# Table: maximum atomic spin moment and maximum gap near the Fermi level for point defects in crystals that contain carbon

In this table you will find 6 point defects in crystals that contain carbon. I computed their maximum atomic spin moment and maximum gap near the Fermi level with PW91, running SIESTA. These values rest on structures that had already been relaxed, using PBEsol rather than the present method.

```
crystal  crystal structure                            defect  max. spin moment of an atom (μB)  max. gap near the Fermi level (eV)
NiCO3                 R-3c        Au-doped, cell of 40 atoms                             1.542                                0.76
KSrCO3F              P-6m2         N-doped, cell of 42 atoms                             0.765                                2.99
LiC                   Immm         B-doped, cell of 32 atoms                             0.486                                1.70
CsBC7                 Amm2       B vacancy, cell of 35 atoms                             0.453                                0.55
C                        –  P-doped, sheet, cell of 32 atoms                             0.172                                0.38
CO2                 P3_121         B-doped, cell of 27 atoms                             0.114                                6.28
```

I can make out no clear relation between maximum atomic spin moment and maximum gap near the Fermi level in this table. If we sort the table by maximum gap near the Fermi level, P-doped C comes at one end with 0.38 eV and B-doped CO2 at the other with 6.28 eV.